Computed volumes per atom of crystals of three elements

I ran vdW-DF3-opt2 calculations in Quantum ESPRESSO 7.5 for 10 crystals of three elements, and the table gives the volumes per atom that came out of them. Unlike the other columns, the mean atomic mass follows from the formula alone.

```
crystal          structure  volume per atom (Å³)  mean atomic mass (u)
AlAgS2                P3m1                18.302                    50
Al2PN               P4/mmm                12.607                    25
Sr2Ti2O5            P4/mmm                12.983                    39
PdPtSi        half-Heusler                15.448                   110
Ti2Pb2O5            P4/mmm                13.841                    66
La3MgO               Pm-3m                26.346                    91
LiIO3                 P6_3                12.856                    36
KNbSe3    cubic perovskite                26.244                    74
NaNbO3                P4mm                12.525                    33
Zr2CN               P4/mmm                12.432                    52
```

Crystals with a higher mean atomic mass mostly have a larger volume per atom as well. Zr2CN and LiIO3 go against this: with 52 u against 36 u, Zr2CN has the higher mean atomic mass, while its volume per atom (12.432 Å³) is smaller than that of LiIO3 (12.856 Å³).